## Lattice parameter a and minimum optical phonon frequency for a set of crystals of space group Pmm2 that contain arsenic

The lattice parameter a and minimum optical phonon frequency given here for 17 crystals of space group Pmm2 that contain arsenic are calculated values (PBEsol, the unnamed code).

\begin{tabular}{lrr}
\hline
crystal & a (Å) & min. optical phonon at Γ (cm⁻¹) \\
\hline
Ga2In2Bi3As & 4.470 & 21.7 \\
In6Sb3AsP2 & 4.413 & 30.8 \\
GaIn3Sb3As & 4.459 & 34.7 \\
GaIn5AsP5 & 4.124 & 42.9 \\
Al2In4AsP5 & 4.077 & 46.6 \\
Al5InAs6 & 4.060 & 50.3 \\
Ga4SbAs2N & 3.854 & 53.2 \\
Ga4SbAs2P & 4.041 & 55.3 \\
AlTlAsP & 4.099 & 58.2 \\
Al5GaAs6 & 4.015 & 59.7 \\
GaInAsP & 4.064 & 67.1 \\
Al3InAsP3 & 3.975 & 69.9 \\
InBAsP & 3.584 & 73.2 \\
TaWAs2 & 3.344 & 74.8 \\
Al3BAsP3 & 3.695 & 79.2 \\
Al2B4AsP5 & 3.381 & 82.6 \\
GaSbAsN & 3.512 & 83.6 \\
\hline
\end{tabular}

GaSbAsN has the highest minimum optical phonon frequency of all entries, 83.6 cm⁻¹, while Ga2In2Bi3As has the lowest minimum optical phonon frequency, 21.7 cm⁻¹. A higher minimum optical phonon frequency is mostly accompanied by a smaller lattice parameter a in this table. An exception is GaInAsP: its minimum optical phonon frequency is higher than that of Ga4SbAs2N (67.1 cm⁻¹ against 53.2 cm⁻¹), yet its lattice parameter a is larger (4.064 Å against 3.854 Å). Averaged over the 3 crystals that contain boron, the minimum optical phonon frequency is 78.3 cm⁻¹, while the other crystals give a mean of 53.5 cm⁻¹.